### Computed volume per atom and density for crystals that contain oxygen

The table we put together listed the volume per atom and density of 10 crystals that contain oxygen, all calculated with SevenNet-0 in SevenNet.

```
crystal,volume per atom (Å³),density (g/cm³)
Ba3Sr2CaO6 (P-62m),19.06,5.25
TaO2F (P4_2/mmc),15.39,6.26
Sr2IrO4 (I4/mmm),14.28,7.17
MgZn2CdO4 (Ima2),14.07,4.89
TiNbSn2O6 (P4/mmm),13.11,6.01
Ca2ZrRuO6 (I4/m),12.73,4.81
SrCaTi2O6 (I4mm),12.28,4.32
CaIrO3 (Cmcm),11.67,7.98
Zn4SiGeO8 (P3m1),11.42,5.09
LuYAl2O6 (P4/mmm),10.08,6.81
```

Of all the crystals, Ba3Sr2CaO6 had the largest volume per atom, 19.06 Å³, and LuYAl2O6 had the smallest volume per atom, 10.08 Å³. Knowing the volume per atom of a crystal in this set told us little about its density. Density is the mean atomic mass divided by the volume per atom. With the mass in u and the volume in Å³, multiplying by 1.6605 gives g/cm³. Averaged over the 3 crystals that contain strontium, the volume per atom came to 15.21 Å³, and over the rest to 12.64 Å³. Sr2IrO4 and MgZn2CdO4 had nearly the same volume per atom, 14.28 Å³ and 14.07 Å³, but clearly different densities, 7.17 g/cm³ and 4.89 g/cm³.